We calculated the maximum gap near the Fermi level, distance to the site's neighbours and substitution energy for 10 point defects in crystals that contain beryllium using PBEsol in the unnamed code, and the results are gathered in the table.

| crystal | crystal structure | defect | max. gap near the Fermi level (eV) | mean distance to neighbours (Å) | substitution energy (eV) |
|---|---|---|---|---|---|
| Zn5Be2Se3S4 | R3m | I-doped, cell of 42 atoms | 1.58 | 2.756 | 2.433 |
| Zn4BeTe2Se3 | Imm2 | Li-doped, cell of 30 atoms | 1.17 | 2.562 | −0.301 |
| BeSe | zinc blende | Ag-doped, cell of 54 atoms | 2.09 | 2.482 | 2.736 |
| BeCdGe2P4 | I-4 | Hg-doped, cell of 40 atoms | 0.86 | 2.481 | 0.333 |
| Mg2Zn2BeS5 | R3m | Cl-doped, cell of 40 atoms | 2.48 | 2.454 | 1.939 |
| BeCd3S4 | P-43m | Te-doped, cell of 32 atoms | 1.37 | 2.445 | 1.029 |
| BeAg2SiS4 | I-4 | In-doped, cell of 40 atoms | 1.93 | 2.441 | 1.396 |
| Na2Be2O3 | P2_1/c | Ag-doped, cell of 28 atoms | 3.06 | 2.324 | 2.901 |
| BeAg2SnS4 | I-4 | Ge-doped, cell of 32 atoms | 0.95 | 2.257 | 0.078 |
| BeTe | zinc blende | P-doped, cell of 54 atoms | 1.79 | 2.149 | 0.932 |

At 2.901 eV, Ag-doped Na2Be2O3 tops the table in substitution energy, while Li-doped Zn4BeTe2Se3 sits at the bottom with −0.301 eV. Crystals with a larger maximum gap near the Fermi level tend to have a higher substitution energy as well, though the trend has exceptions. Compare Li-doped Zn4BeTe2Se3 with Hg-doped BeCdGe2P4. The maximum gap near the Fermi level is 1.17 eV for Li-doped Zn4BeTe2Se3 and 0.86 eV for Hg-doped BeCdGe2P4, so Li-doped Zn4BeTe2Se3 has the larger maximum gap near the Fermi level. Even so, its substitution energy is lower: −0.301 eV against 0.333 eV. For the defect energies, the defects are neutral and the reference for exchanged atoms is the pure elements.